# Volume per atom, formation energy and net spin moment per atom of crystals of three elements

For 19 crystals of three elements, the volume per atom, formation energy and net spin moment per atom were calculated with PBE. The calculations were run in VASP 6.6.1, and the results are collected in the table. Unlike the other columns, the mean atomic mass follows directly from the formula.

| crystal | structure | volume per atom (Å³) | formation energy (eV/atom) | mean atomic mass (u) | net moment per atom (μB) |
|---|---|---|---|---|---|
| Co10NiIr | P3m1 | 11.34 | 0.037 | 70 | 1.455 |
| VCr3Te6 | R-3 | 25.21 | −0.251 | 97 | 1.103 |
| Co3Rh2Ru | P3m1 | 12.62 | 0.076 | 81 | 0.864 |
| MgCr4Se8 | R3m | 21.45 | −0.573 | 66 | 0.777 |
| V2Fe3Sn3 | Ibam | 16.19 | 0.227 | 78 | 0.768 |
| V6Fe11B5 | C2/m | 10.31 | −0.233 | 44 | 0.485 |
| LiCo3C | Pm-3m | 10.31 | 0.027 | 39 | 0.405 |
| CrWN2 | Imm2 | 9.48 | −0.372 | 66 | 0.370 |
| TiCr4Re24 | I-43m | 15.16 | 0.005 | 163 | 0.319 |
| Nb7Fe6C8 | P6/m | 11.31 | 0.095 | 52 | 0.264 |
| TaVFe | Amm2 | 13.99 | −0.217 | 96 | 0.197 |
| Ta4Al7Co | Imm2 | 15.77 | −0.234 | 81 | 0.054 |
| Ba3Co4Sn4 | I-43m | 24.02 | −0.224 | 102 | 0.004 |
| Cr21Mo2C6 | Fm-3m | 10.34 | −0.092 | 47 | 0.001 |
| LaMn3In6 | P2_1/m | 22.48 | −0.039 | 99 | 0.000 |
| Zr10V3Si | P6_3/mmc | 20.66 | −0.054 | 78 | 0.000 |
| YAl4Ni | Cmcm | 17.28 | −0.557 | 43 | 0.000 |
| MnB12C2 | Imma | 7.27 | −0.047 | 14 | 0.000 |
| MnCr2B2 | Pnnm | 8.82 | −0.433 | 36 | 0.000 |

In general, the volume per atom is larger where the mean atomic mass is higher. This does not hold for every pair. Co10NiIr has a higher mean atomic mass than YAl4Ni (70 u against 43 u), but a smaller volume per atom (11.34 Å³ against 17.28 Å³). The 3 crystals that contain boron have a mean volume per atom of 8.80 Å³, the others one of 16.10 Å³.